For 9 crystals that contain phosphorus, I calculated net spin moment per atom and mean nearest-neighbour distance with PBE in Quantum ESPRESSO, and the table collects them.

```
crystal    structure  net moment per atom (μB)  mean nearest-neighbour distance (Å)
CsNiP3O9          R3                       0.1                                 1.68
CsMn2P2       I4/mmm                       0.7                                 2.55
MgVPBr        P4/mmm                       0.0                                 2.63
VMnP          P4/nmm                       0.4                                 2.36
MgVPCl        P4/mmm                       0.0                                 2.56
MgVPI         P4/mmm                       0.0                                 2.76
CoP2O6          C2/c                       0.3                                 1.59
MnPC            Pmm2                       1.0                                 1.88
Mn2Pb2AsP       P4mm                       0.0                                 2.66
```

Crystals with a larger mean nearest-neighbour distance mostly have a smaller net spin moment per atom, though not in every case. Compare CsMn2P2 with CsNiP3O9: CsMn2P2 has the larger mean nearest-neighbour distance, 2.55 Å against 1.68 Å, while its net spin moment per atom of 0.7 μB is larger than the 0.1 μB of CsNiP3O9. Between CsMn2P2 and MgVPCl there is little difference in mean nearest-neighbour distance (2.55 Å vs. 2.56 Å), but a clear one in net spin moment per atom (0.7 μB vs. 0.0 μB). Averaged over the 4 crystals that contain manganese, the net spin moment per atom is 0.5 μB, compared with 0.1 μB for the rest.